### Overview of densities of states near the Fermi level in crystals of two elements

The following 16 crystals of two elements were calculated with PBE+rVV10L in VASP 6.6.1. The table gives their densities of states near the Fermi level. All structures had previously been relaxed with PBEsol. Mean atomic masses are taken from the chemical formulas, not from the calculations.

| crystal | structure | DOS within 0.2 eV of the Fermi level (states/eV per atom) | mean atomic mass (u) |
|---|---|---|---|
| La3Pb7 | Cmmm | 0.5 | 187 |
| W2N | I4_1/amd | 0.6 | 127 |
| Ta2N | I4_1/amd | 0.4 | 125 |
| NbRu | CsCl type | 1.5 | 97 |
| GeSn | P3m1 | 0.1 | 96 |
| Ru3Ge | Cu3Au type | 1.7 | 94 |
| CoPd | WC type | 1.0 | 83 |
| NiSe | NiAs type | 0.6 | 69 |
| Fe3Ge | Cu3Au type | 0.7 | 60 |
| Mn3Ge | Cu3Au type | 1.1 | 59 |
| Cr3Ge | Cu3Au type | 1.4 | 57 |
| NbN | WC type | 0.1 | 53 |
| ZrN | rock salt | 0.3 | 53 |
| CrSi | P2_13 | 1.1 | 40 |
| V2N | I4_1/amd | 0.9 | 39 |
| VO2 | rutile | 0.5 | 28 |

- Despite a similar mean atomic mass of 97 u for NbRu and 96 u for GeSn, the two differ in density of states near the Fermi level: 1.5 states/eV per atom against 0.1 states/eV per atom.
- Knowing the mean atomic mass of a crystal here says little about its density of states near the Fermi level.
- Crystals that contain nitrogen, 5 in total, average 0.5 states/eV per atom in density of states near the Fermi level, compared with 0.9 states/eV per atom for the remaining ones.